### Band gap, work function and surface energy across films that contain lithium

The table below lists band gap, work function and surface energy for 11 films that contain lithium. All values are calculated, using PBE in GPAW 26.7.0.

```json
[
  {"crystal": "LiBe2GePb(100)", "crystal structure": "P4/nmm", "film": "3.9 Å", "band gap (eV)": 0.00, "work function (eV)": 4.21, "surface energy (J/m²)": 0.46},
  {"crystal": "LiGe(110)", "crystal structure": "I4_1/a", "film": "7.0 Å", "band gap (eV)": 0.00, "work function (eV)": 3.59, "surface energy (J/m²)": 0.49},
  {"crystal": "Li2MgGe2Sn(11-20)", "crystal structure": "R3m", "film": "6.8 Å", "band gap (eV)": 0.00, "work function (eV)": 4.12, "surface energy (J/m²)": 0.57},
  {"crystal": "Li2MgCd(110)", "crystal structure": "Heusler", "film": "4.7 Å", "band gap (eV)": 0.00, "work function (eV)": 3.15, "surface energy (J/m²)": 0.59},
  {"crystal": "LiMnS2(11-20)", "crystal structure": "R-3m", "film": "5.3 Å", "band gap (eV)": 0.00, "work function (eV)": 4.61, "surface energy (J/m²)": 0.59},
  {"crystal": "LiAg(110)", "crystal structure": "CsCl type", "film": "13.4 Å", "band gap (eV)": 0.00, "work function (eV)": 3.48, "surface energy (J/m²)": 0.61},
  {"crystal": "LiCuSn2(11-20)", "crystal structure": "P-3m1", "film": "4.2 Å", "band gap (eV)": 0.00, "work function (eV)": 4.27, "surface energy (J/m²)": 0.63},
  {"crystal": "LiAl(110)", "crystal structure": "Fd-3m", "film": "4.5 Å", "band gap (eV)": 0.00, "work function (eV)": 3.65, "surface energy (J/m²)": 0.69},
  {"crystal": "LiPd2Sn(110)", "crystal structure": "Heusler", "film": "4.5 Å", "band gap (eV)": 0.00, "work function (eV)": 4.09, "surface energy (J/m²)": 0.83},
  {"crystal": "LiAl2Ni(110)", "crystal structure": "Heusler", "film": "8.3 Å", "band gap (eV)": 0.00, "work function (eV)": 3.62, "surface energy (J/m²)": 1.16},
  {"crystal": "LiC6(10-10)", "crystal structure": "P6/mmm", "film": "3.7 Å", "band gap (eV)": 0.00, "work function (eV)": 5.95, "surface energy (J/m²)": 3.68}
]
```

Sorting by work function doesn't put the surface energies in any clear order. Of all these crystals, LiC6(10-10) has the highest surface energy and LiBe2GePb(100) the lowest. The values are 3.68 J/m² and 0.46 J/m².